The following table gives calculated values for 8 films with (11-20) faces. The minimum direct gap, ionisation energy, surface energy and electron affinity were computed with PBEsol, and all runs were performed with VASP.

```
crystal            crystal structure   film  minimum direct gap (eV)  ionisation energy (eV)  surface energy (J/m²)  electron affinity (eV)
AlInAs2(11-20)                  P3m1  6.2 Å                    1.248                    5.32                    0.6                    4.48
LiAgF2(11-20)               P6_3/mmc  5.9 Å                    1.813                    6.21                    0.5                    4.40
GaAlAs2(11-20)                   R3m  8.0 Å                    1.411                    5.19                    0.7                    4.21
ZnHgS2(11-20)                   P3m1  5.9 Å                    1.831                    5.99                    0.3                    4.16
MgZnO2(11-20)                   R-3m  4.5 Å                    0.323                    4.32                    2.0                    4.05
Cd2TeS(11-20)                   P3m1  8.7 Å                    1.557                    5.58                    0.2                    4.02
GaIn4SbAs4(11-20)                R3m  4.3 Å                    1.592                    5.05                    0.5                    3.68
LuCuIN(11-20)                   P3m1  5.6 Å                    1.197                    3.84                    0.8                    2.81
```

Crystals with a larger minimum direct gap tend to have a lower surface energy, although the relation is not strict. This does not hold for LiAgF2(11-20) and Cd2TeS(11-20). The minimum direct gap is 1.813 eV for LiAgF2(11-20) and 1.557 eV for Cd2TeS(11-20), while the surface energy is 0.5 J/m² and 0.2 J/m², so the surface energy of LiAgF2(11-20) is higher. The values of surface energy are bounded by those of MgZnO2(11-20) and Cd2TeS(11-20), at 2.0 J/m² and 0.2 J/m² respectively.